# Selected crystals that contain rhodium and their calculated degree of spin polarisation near the Fermi level, net spin moment per atom and density of states near the Fermi level

Calculations with RPBE in SIESTA provided the degree of spin polarisation near the Fermi level, net spin moment per atom and density of states near the Fermi level of the 9 crystals that contain rhodium collected in the following table. The crystal structures used in these calculations had previously been relaxed with PBEsol.

| crystal | structure | degree of spin polarisation (%) | net moment per atom (μB) | DOS within 0.2 eV of the Fermi level (states/eV per atom) |
|---|---|---|---|---|
| Sr2RhO4 | I4/mmm | 33.2 | 0.13 | 0.47 |
| AlCoRh | P3m1 | 39.4 | 0.37 | 0.89 |
| FeRh | CsCl type | 80.2 | 2.12 | 0.93 |
| Co4Rh | I4/m | 66.8 | 1.52 | 1.15 |
| AlCo2Rh | R-3m | 31.6 | 0.68 | 1.19 |
| Co2PtRh | R-3m | 52.3 | 1.14 | 1.19 |
| Co2NiRh | R-3m | 59.6 | 1.20 | 1.25 |
| Co2RhRu | R-3m | 18.5 | 0.76 | 1.38 |
| Co2RhIr | R-3m | 16.8 | 0.97 | 1.40 |

As a rule, though with some deviations, the crystals whose degree of spin polarisation near the Fermi level is higher are also those whose net spin moment per atom is larger. A counterexample is provided by Sr2RhO4 and Co2RhIr. With a degree of spin polarisation near the Fermi level of 33.2 %, Sr2RhO4 exceeds the 16.8 % of Co2RhIr in this respect, yet its net spin moment per atom is smaller: 0.13 μB, as opposed to 0.97 μB for Co2RhIr.